**Density, maximum zone-centre phonon frequency without LO shift, minimum optical phonon frequency and volume per atom of crystals of three elements**

Here we look at 11 crystals of three elements. The table shows their density, maximum zone-centre phonon frequency without LO shift, minimum optical phonon frequency and volume per atom. We calculated these values with PET-OMat-S, using UPET 0.3.1.

| crystal | density (g/cm³) | max. phonon at Γ, no LO shift (cm⁻¹) | min. optical phonon at Γ (cm⁻¹) | volume per atom (Å³) |
|---|---|---|---|---|
| ScInS2 (P6_3/mmc) | 4.08 | 347 | 32.82 | 22.80 |
| K2WO4 (spinel) | 4.14 | 869 | 67.44 | 18.66 |
| AlSbAs2 (P-4m2) | 4.33 | 301 | 73.90 | 28.62 |
| LiVSe2 (R-3m) | 4.81 | 253 | 140.29 | 18.64 |
| AlGaAg (R-3m) | 5.81 | 229 | 31.46 | 19.48 |
| Ti5Ta3Si8 (Pmm2) | 6.82 | 404 | 47.33 | 15.32 |
| In3BN4 (R-3m) | 7.64 | 610 | -613.12 | 11.17 |
| CoPdO2 (R-3m) | 7.80 | 684 | 156.61 | 10.51 |
| InNi2Sb (Immm) | 9.01 | 144 | 49.72 | 16.32 |
| TiCo2Bi (Heusler) | 10.31 | 176 | 92.96 | 15.08 |
| Ir3WO8 (P2/m) | 10.92 | 735 | 97.98 | 11.26 |

The density and the volume per atom tend to move in opposite directions. Where the density is higher, the volume per atom is usually smaller. A few crystals may not follow this. Take InNi2Sb and In3BN4 as a counterexample. Their density values are 9.01 g/cm³ and 7.64 g/cm³. Their volume per atom values are 16.32 Å³ and 11.17 Å³. So InNi2Sb has the higher density, but its volume per atom is larger. Density depends on two things. One is the mean atomic mass. The other is the volume per atom. For InNi2Sb, the volume per atom is larger than for In3BN4. But the mean atomic mass is also larger, 88.49 u against 51.41 u. That larger mass is why InNi2Sb is the denser crystal. Which crystal has the highest density? The answer is Ir3WO8, with 10.92 g/cm³. The lowest density is found for ScInS2, with 4.08 g/cm³. Check the table for negative phonon frequencies first. A negative number marks an imaginary frequency. If the table has one, the structure is not stable as it stands.